### Values of effective hole mass and minimum direct gap in crystals of space group R3m

The table lists the effective hole mass and minimum direct gap of 16 crystals of space group R3m, calculated with PBE in VASP.

```
crystal      hole mass (mₑ)  minimum direct gap (eV)
InBSbP                  0.1                      0.5
GaAl3As4                0.2                      1.1
CaZnAsI                 0.2                      1.1
Al5Sb3As2               0.2                      0.5
Ga7AsP6                 0.2                      1.2
Al3In4P7                0.2                      1.2
Al2GaIn2P5              0.2                      1.0
Al5SbAs4                0.3                      0.6
Be3Cd4Te6Se             0.3                      0.8
Mg3PbTe2Se2             0.4                      1.3
ScAlSb2                 0.4                      1.2
Al8P7N                  0.4                      0.8
Sc3AlGaN5               0.6                      1.6
NaAgIBr                 0.9                      2.0
LaCuAsCl                1.7                      1.9
KClO3                   3.7                      5.2
```

In most pairs of crystals, the one whose minimum direct gap is larger also has the larger effective hole mass. Take Ga7AsP6 and Al8P7N. The minimum direct gap of Ga7AsP6 is larger, 1.2 eV against 0.8 eV, but its effective hole mass, 0.2 mₑ, is smaller than that of Al8P7N, 0.4 mₑ.